We report the mean nearest-neighbour distance, formation energy and Poisson's ratio of 10 crystals of space group P1, calculated at the MACE-MPA-0+D3(BJ) level with MACE 0.3.16. The mean atomic mass comes from the formula alone and needs no calculation.

```
crystal        mean nearest-neighbour distance (Å)  formation energy (eV/atom)  mean atomic mass (u)  Poisson's ratio
Zn4Sn4SbP7                                  2.4223                     -0.1307                  67.2            0.321
Cd5Hg3Te6SeS                                2.7168                     -0.3041                 127.5            0.364
InAgTeS                                     2.5764                     -0.3135                  95.6            0.391
Ge2SnS4O2                                   2.0036                     -0.7633                  47.1            0.293
Mg5ZnHg2Te4S4                               2.5396                     -0.7711                  76.7            0.373
SiGe3N4O2                                   1.7398                     -0.9703                  33.4            0.223
Ge2SnS2O4                                   1.8851                     -1.2632                  43.6            0.291
ZrHfBr2Cl6                                  2.4225                     -1.9621                  64.2            0.265
AlGa5In2O12                                 1.8943                     -2.1337                  39.9            0.311
ZrHf3O8                                     2.0782                     -3.7468                  62.9            0.303
```

At the two ends of the mean nearest-neighbour distance range sit Cd5Hg3Te6SeS, with 2.7168 Å, and SiGe3N4O2, with 1.7398 Å. As a general tendency, the mean atomic mass is higher in crystals whose mean nearest-neighbour distance is larger. Compare ZrHfBr2Cl6 and Zn4Sn4SbP7: the mean nearest-neighbour distance is larger for ZrHfBr2Cl6 (2.4225 Å against 2.4223 Å), while the mean atomic mass of ZrHfBr2Cl6 is lower (64.2 u against 67.2 u).